## Films with (001) faces that contain sulfur: ionisation energy, band gap and electron affinity

The table below lists the ionisation energy, band gap and electron affinity of 9 films with (001) faces that contain sulfur, calculated with HSE06@PBE in GPAW. The geometries used here come from an earlier relaxation with r2SCAN.

```
crystal	crystal structure	film	ionisation energy (eV)	band gap (eV)	electron affinity (eV)
Pb4TeSe2S(001)	C2/m	21.3 Å	5.34	1.035	4.306
Na4ZnCdS4(001)	I222	10.9 Å	5.57	3.141	2.429
CsGaS2(001)	C2/c	8.3 Å	6.06	3.761	2.303
MgS(001)	rock salt	10.4 Å	6.23	4.001	2.232
SnS2(001)	Fd-3m	10.4 Å	6.61	1.824	4.784
ZnS(001)	P4_2/mnm	15.2 Å	6.85	3.534	3.315
Na3SbS4(001)	I-43m	7.1 Å	7.16	3.309	3.850
AlGaS3(001)	C2/m	6.8 Å	7.34	3.086	4.250
Li2SO4(001)	P2_1/c	7.9 Å	8.29	7.446	0.847
```

The band gap ranges from 1.035 eV for Pb4TeSe2S(001) to 7.446 eV for Li2SO4(001). In general, the larger the band gap, the smaller the electron affinity, although the trend is not strict. Compare SnS2(001) and Pb4TeSe2S(001): the band gap is 1.824 eV for SnS2(001) and 1.035 eV for Pb4TeSe2S(001), so SnS2(001) has the larger band gap. Its electron affinity, however, is larger: 4.784 eV against 4.306 eV. The band gap hardly separates Na4ZnCdS4(001) (3.141 eV) from AlGaS3(001) (3.086 eV). The electron affinity does: 2.429 eV against 4.250 eV.